Log entry: minimum direct gaps of crystals of two elements

This entry collects minimum direct gaps of 20 crystals of two elements. We calculated everything with PBE+D3(BJ), using CP2K 2026.2. Before these calculations, all structures had been relaxed with PBE. The column for mean atomic mass is just taken from the formula, no calculation involved.

| crystal | mean atomic mass (u) | minimum direct gap (eV) |
|---|---|---|
| InP (zinc blende) | 73 | 0.4 |
| CuP2 (P2_1/c) | 42 | 0.9 |
| AlSb (wurtzite) | 74 | 0.9 |
| Li3Bi (P6_3/mmc) | 57 | 1.0 |
| Bi2Se3 (Pnma) | 131 | 1.0 |
| Cs2O (R-3m) | 94 | 1.0 |
| CdS (P6_3mc) | 72 | 1.1 |
| SnC (wurtzite) | 65 | 1.4 |
| SnO2 (P6_222) | 50 | 1.8 |
| ZnS (P3m1) | 49 | 2.0 |
| ZnS (R3m) | 49 | 2.0 |
| CsH (CsCl type) | 67 | 2.7 |
| GeO2 (P6_222) | 35 | 2.9 |
| BAs (zinc blende) | 43 | 3.3 |
| La2O3 (P-3m1) | 65 | 4.0 |
| La2O3 (R-3c) | 65 | 4.1 |
| Al2O3 (C2/m) | 20 | 4.8 |
| SiO2 (Cc) | 20 | 5.5 |
| SiO2 (I-4) | 20 | 5.6 |
| Al2O3 (R-3c) | 20 | 5.9 |

On the whole, crystals with a higher mean atomic mass have a smaller minimum direct gap, though not every pair follows this. Compare CsH with CuP2: mean atomic mass is 67 u and 42 u, minimum direct gap is 2.7 eV and 0.9 eV. So CsH has the higher mean atomic mass but the larger minimum direct gap.

The minimum direct gap of Al2O3 (R-3c) is largest in the table at 5.9 eV, while that of InP is smallest at 0.4 eV. Mean minimum direct gap: 4.0 eV for the 9 crystals that contain oxygen, 1.5 eV for all others.